Crystals that contain indium: calculated formation energy and mean nearest-neighbour distance

This table gives formation energy and mean nearest-neighbour distance for 9 crystals that contain indium. The values are not measured. They were calculated with PBEsol, using the unnamed code. Unlike the other columns, the mean atomic mass is fixed by the formula and needs no calculation.

```json
[
  {"crystal": "InCuO", "structure": "Cmme", "mean atomic mass (u)": 64.79, "formation energy (eV/atom)": -0.451, "mean nearest-neighbour distance (Å)": 1.99},
  {"crystal": "Al4GaInN6", "structure": "Cm", "mean atomic mass (u)": 31.38, "formation energy (eV/atom)": -1.044, "mean nearest-neighbour distance (Å)": 1.91},
  {"crystal": "ZnIn2Ni", "structure": "P-3m1", "mean atomic mass (u)": 88.43, "formation energy (eV/atom)": -0.065, "mean nearest-neighbour distance (Å)": 2.52},
  {"crystal": "AlInSbN", "structure": "Cm", "mean atomic mass (u)": 69.39, "formation energy (eV/atom)": -0.191, "mean nearest-neighbour distance (Å)": 2.17},
  {"crystal": "Ga2InC2", "structure": "I4/mmm", "mean atomic mass (u)": 55.66, "formation energy (eV/atom)": 0.948, "mean nearest-neighbour distance (Å)": 2.20},
  {"crystal": "AlInSe2", "structure": "P4/mmm", "mean atomic mass (u)": 74.94, "formation energy (eV/atom)": -0.398, "mean nearest-neighbour distance (Å)": 2.81},
  {"crystal": "In3AsN2", "structure": "Cmc2_1", "mean atomic mass (u)": 74.57, "formation energy (eV/atom)": 0.010, "mean nearest-neighbour distance (Å)": 2.25},
  {"crystal": "Ga3InSb2As2", "structure": "Cm", "mean atomic mass (u)": 89.67, "formation energy (eV/atom)": -0.172, "mean nearest-neighbour distance (Å)": 2.53},
  {"crystal": "LiInTe2", "structure": "I-42d", "mean atomic mass (u)": 94.24, "formation energy (eV/atom)": -0.579, "mean nearest-neighbour distance (Å)": 2.74}
]
```

- When the crystals are compared by mean atomic mass, those with a higher mean atomic mass mostly also have a larger mean nearest-neighbour distance.
- Compare Ga3InSb2As2 and AlInSe2. Ga3InSb2As2 has the higher mean atomic mass, 89.67 u against 74.94 u. Its mean nearest-neighbour distance, however, is smaller: 2.53 Å against 2.81 Å.
- Among these crystals, the mean nearest-neighbour distance ranges from 1.91 Å for Al4GaInN6 to 2.81 Å for AlInSe2.